**Crystals of space group I4/mmm compared by lattice parameter a, density of states near the Fermi level and elastic constant C13**

SIESTA 5.4.2 calculations with WC gave the lattice parameter a, density of states near the Fermi level and elastic constant C13 of the 6 crystals of space group I4/mmm in the table. The mean atomic mass follows directly from each formula and is not an output of the calculations.

| crystal | a (Å) | DOS within 0.2 eV of the Fermi level (states/eV per atom) | C13 (GPa) | mean atomic mass (u) |
|---|---|---|---|---|
| Mg | 3.668 | 0.421 | 34.8 | 24.3 |
| WSi2 | 3.212 | 0.084 | 95.9 | 80.0 |
| Sn | 4.001 | 0.539 | 47.1 | 118.7 |
| NbSi2 | 3.264 | 0.314 | 103.7 | 49.7 |
| Mg3Sn2As2O2 | 4.200 | 0.049 | 35.4 | 54.7 |
| Na | 4.234 | 0.432 | 7.7 | 23.0 |

In this table, a higher elastic constant C13 usually comes with a smaller lattice parameter a. The tendency fails for Sn compared with Mg. Its elastic constant C13 is higher (47.1 GPa against 34.8 GPa), but its lattice parameter a is larger (4.001 Å against 3.668 Å). NbSi2 has the highest elastic constant C13 in the table (103.7 GPa), and Na has the lowest elastic constant C13 (7.7 GPa).